The band gaps in the following table are calculated values. They were obtained with LAK in VASP for 16 crystals that contain scandium. For the structure relaxation, PBEsol was used, which is not the method behind the values shown here. The mean atomic mass follows from the formula of each crystal, so it is not a calculated result.

<table>
<tr><th>crystal</th><th>structure</th><th>mean atomic mass (u)</th><th>band gap (eV)</th></tr>
<tr><td>LuMg3Sc2</td><td>P-3m1</td><td>56</td><td>0.000</td></tr>
<tr><td>ScAg2</td><td>I4/mmm</td><td>87</td><td>0.000</td></tr>
<tr><td>ScVAl2Sb2</td><td>F222</td><td>66</td><td>0.000</td></tr>
<tr><td>Sc6NiTe2</td><td>P-62m</td><td>65</td><td>0.000</td></tr>
<tr><td>MgScGaO4</td><td>R3m</td><td>29</td><td>4.147</td></tr>
<tr><td>ScH3O3</td><td>P6_3/m</td><td>14</td><td>5.062</td></tr>
<tr><td>LaYScTl9</td><td>P3m1</td><td>176</td><td>0.000</td></tr>
<tr><td>ScGaO3</td><td>Cm</td><td>33</td><td>3.740</td></tr>
<tr><td>ScBO3</td><td>R-3c</td><td>21</td><td>5.095</td></tr>
<tr><td>Sc2TiBiO6</td><td>R3</td><td>44</td><td>0.758</td></tr>
<tr><td>Sc3AlInN5</td><td>I4mm</td><td>35</td><td>0.974</td></tr>
<tr><td>ScInN2</td><td>Cmmm</td><td>47</td><td>1.881</td></tr>
<tr><td>LiScS2</td><td>R-3m</td><td>29</td><td>2.111</td></tr>
<tr><td>ScTaO4</td><td>P2/c</td><td>48</td><td>4.865</td></tr>
<tr><td>ScCu2</td><td>I4/mmm</td><td>57</td><td>0.000</td></tr>
<tr><td>Sc4SbP3</td><td>Pm-3m</td><td>49</td><td>0.000</td></tr>
</table>

Among the crystals in the table, 6 contain oxygen. Their mean band gap is 3.945 eV, compared with 0.497 eV for all others. In most cases, the crystals whose band gap is larger are those whose mean atomic mass is lower. One exception is ScTaO4, whose band gap of 4.865 eV is larger than the 0.974 eV of Sc3AlInN5, whilst its mean atomic mass, 48 u, is higher than 35 u.